# Ionisation energy, electron affinity and minimum direct gap across films that contain arsenic, calculated values

The ionisation energy, electron affinity and minimum direct gap of 7 films that contain arsenic are tabulated below. I obtained them from calculations with PBE+D3, carried out in VASP 6.6.1. The geometries come from an earlier relaxation with r2SCAN.

```
crystal          crystal structure    film  ionisation energy (eV)  electron affinity (eV)  minimum direct gap (eV)
KHgAs(11-20)              P6_3/mmc   9.0 Å                   3.815                     3.1                     0.76
AlIn2SbAs2(100)               Imm2   8.7 Å                   4.836                     3.9                     0.95
Al2GaSbAs2(100)              I-4m2   8.4 Å                   4.860                     4.0                     1.03
In2AsP(001)                  P2_13  11.1 Å                   4.909                     4.4                     0.55
GaB2As3(100)                  Imm2   7.2 Å                   5.019                     4.6                     0.46
AlGa2As3(010)                 Imm2   6.0 Å                   5.229                     4.9                     0.75
KAg2AsO4(100)                I-42m  14.7 Å                   5.240                     4.7                     0.52
```

Ionisation energy and minimum direct gap broadly move in opposite directions. Most crystals with a higher ionisation energy have a smaller minimum direct gap. One exception is Al2GaSbAs2(100): its ionisation energy is higher than that of KHgAs(11-20) (4.860 eV against 3.815 eV), yet its minimum direct gap is larger (1.03 eV against 0.76 eV). Taking only the 3 crystals that contain aluminium, I get a mean minimum direct gap of 0.91 eV, compared with 0.57 eV for all other entries. AlGa2As3(010) and KAg2AsO4(100) have nearly the same ionisation energy (5.229 eV and 5.240 eV) but clearly different minimum direct gaps (0.75 eV and 0.52 eV).